Table of work function, density of states near the Fermi level and maximum atomic spin moment for films that contain ruthenium

The table below covers 10 films that contain ruthenium. Its columns give the work function, density of states near the Fermi level and maximum atomic spin moment. None of these values was measured. They come from PBEsol calculations in VASP 6.6.1.

```
crystal              crystal structure                     film  work function (eV)  DOS within 0.2 eV of the Fermi level (states/eV per atom)  max. spin moment of an atom (μB)
VNi2RuSi4(110)                       –    8 Å, V at the surface                4.48                                                      0.493                             1.311
CoRuSiGe(100)                        –  14 Å, Ge at the surface                4.41                                                      0.555                             0.608
Th2Co3RuAs4(100)                     –   8 Å, Ru at the surface                3.96                                                      0.640                             0.283
Al9Co8CuRu2(101)                     –  11 Å, Cu at the surface                4.44                                                      0.673                             1.432
Co3PdRu3Si3Ge2(100)                  –  14 Å, Pd at the surface                4.50                                                      0.789                             1.137
CoCu3Ru(100)                         –   7 Å, Ru at the surface                4.96                                                      0.937                             1.476
Ga2Fe3Ru3(110)                       –   8 Å, Ru at the surface                4.79                                                      1.010                             2.259
NiCuRu(010)                       Imm2                    7.2 Å                5.09                                                      1.358                             0.662
Co3IrRu2(10-10)                  P-3m1                    6.8 Å                4.78                                                      1.402                             1.745
CoRu(11-20)                       R-3m                    5.2 Å                4.57                                                      1.513                             1.517
```

In most cases a larger work function goes with a higher density of states near the Fermi level. The tendency does not always hold. For CoCu3Ru(100) the work function is 4.96 eV, for CoRu(11-20) it is 4.57 eV. The density of states near the Fermi level of CoCu3Ru(100) is 0.937 states/eV per atom, which is lower than the 1.513 states/eV per atom of CoRu(11-20).

VNi2RuSi4(110) and Th2Co3RuAs4(100) are another exception. VNi2RuSi4(110) has the larger work function (4.48 eV against 3.96 eV). Yet its density of states near the Fermi level is lower: 0.493 states/eV per atom against 0.640 states/eV per atom. CoRu(11-20) has the highest density of states near the Fermi level in the table, at 1.513 states/eV per atom. VNi2RuSi4(110) has the lowest density of states near the Fermi level, at 0.493 states/eV per atom.